Computed values for films with (100) faces: ionisation energy, minimum direct gap and mean nearest-neighbour distance

Here we have 11 films with (100) faces. For each one the table gives the ionisation energy, minimum direct gap and mean nearest-neighbour distance. These are calculated values, from PBEsol runs in the unnamed plane-wave code.

| crystal | crystal structure | film | ionisation energy (eV) | minimum direct gap (eV) | mean nearest-neighbour distance (Å) |
|---|---|---|---|---|---|
| CaLi2SiO4(100) | I-42m | 12.6 Å | 6.901 | 3.943 | 1.7934 |
| SiGeN2O(100) | P2_1 | 14.4 Å | 6.817 | 3.132 | 1.6876 |
| SrBiClO2(100) | Cmcm | 8.5 Å | 5.761 | 1.629 | 2.3818 |
| In5Sb2P3(100) | Imm2 | 8.6 Å | 4.947 | 1.035 | 2.5852 |
| WO3(100) | P4/ncc | 10.5 Å | 8.598 | 1.490 | 1.7845 |
| ZnO(100) | – | 11 Å, Zn at the surface | 5.686 | 0.971 | 1.8993 |
| GaCuO2(100) | Pna2_1 | 13.3 Å | 5.016 | 0.330 | 1.8620 |
| Sr5TeSe4(100) | I4/m | 14.9 Å | 4.406 | 2.014 | 3.0374 |
| MgAg2GeTe4(100) | I-42m | 9.5 Å | 5.199 | 0.551 | 2.6215 |
| Sr2TaGaO6(100) | I4/m | 11.1 Å | 5.937 | 3.317 | 2.0293 |
| Mg2ZnCdSe4(100) | I-42m | 8.9 Å | 5.870 | 0.500 | 2.4402 |

For WO3(100) the ionisation energy is 8.598 eV. No crystal in the table goes above that. For Sr5TeSe4(100) it is 4.406 eV, and none goes below. Now compare ionisation energy and mean nearest-neighbour distance. Crystals with a higher ionisation energy mostly have a smaller mean nearest-neighbour distance. This is a tendency, not a strict rule. Here is a case that breaks the rule. Mg2ZnCdSe4(100) has an ionisation energy of 5.870 eV, GaCuO2(100) one of 5.016 eV. So the ionisation energy is higher for Mg2ZnCdSe4(100). Its mean nearest-neighbour distance is 2.4402 Å, though, and that is larger than 1.8620 Å for GaCuO2(100). Look at one pair: In5Sb2P3(100) and GaCuO2(100). The ionisation energy hardly differs (4.947 eV, 5.016 eV). The mean nearest-neighbour distance differs a good deal (2.5852 Å, 1.8620 Å).